### Table of volume per atom and density of states near the Fermi level for crystals that contain tellurium

We calculated the volume per atom and density of states near the Fermi level of 16 crystals that contain tellurium with LDA in CP2K 2026.2. The results are collected in the table.

| crystal | structure | volume per atom (Å³) | DOS within 0.2 eV of the Fermi level (states/eV per atom) |
|---|---|---|---|
| AlBiSb2Te6 | R3m | 30.3 | 0.07 |
| Cd4SnTe5 | R-3m | 27.3 | 0.19 |
| Zr2Te2SeS | P3m1 | 25.7 | 0.22 |
| AlAgTe2 | Amm2 | 26.1 | 0.23 |
| GaInTeSe2 | R3m | 24.0 | 0.30 |
| Al4P2TeSe | Fmm2 | 20.7 | 0.30 |
| In2Bi2Te3 | R-3m | 30.6 | 0.31 |
| Cd4TeSe3 | P4/mmm | 23.2 | 0.32 |
| Ga2Te2Se | C2/m | 25.8 | 0.33 |
| MgTiGe2Te5 | P3m1 | 26.3 | 0.39 |
| MnCoTe | half-Heusler | 15.8 | 0.42 |
| Cd5Te4Se | I4/mmm | 25.7 | 0.44 |
| Ni3P3TeCl3 | R3 | 19.4 | 0.61 |
| Mo4Te3 | R-3m | 19.3 | 0.76 |
| Ni4Te3Se | P4mm | 18.6 | 0.88 |
| FeNiTe2 | P-3m1 | 17.1 | 0.98 |

Among these crystals, the volume per atom is largest for In2Bi2Te3, at 30.6 Å³, and smallest for MnCoTe, at 15.8 Å³. The volume per atom and the density of states near the Fermi level tend to run in opposite directions: a larger volume per atom usually comes with a lower density of states near the Fermi level.

MgTiGe2Te5 does not follow this tendency: its volume per atom is larger than that of GaInTeSe2 (26.3 Å³ compared with 24.0 Å³), yet its density of states near the Fermi level is higher (0.39 states/eV per atom compared with 0.30 states/eV per atom). The same holds for In2Bi2Te3 relative to Zr2Te2SeS: the volume per atom is larger for In2Bi2Te3 (30.6 Å³ vs. 25.7 Å³), whereas the density of states near the Fermi level is higher (0.31 states/eV per atom vs. 0.22 states/eV per atom). Crystals that contain nickel, 3 in this table, reach a mean volume per atom of 18.4 Å³. The remaining crystals have a mean of 24.7 Å³.

Whether every crystal listed here can be synthesized is not established by these calculations. Some are known only as hypothetical structures.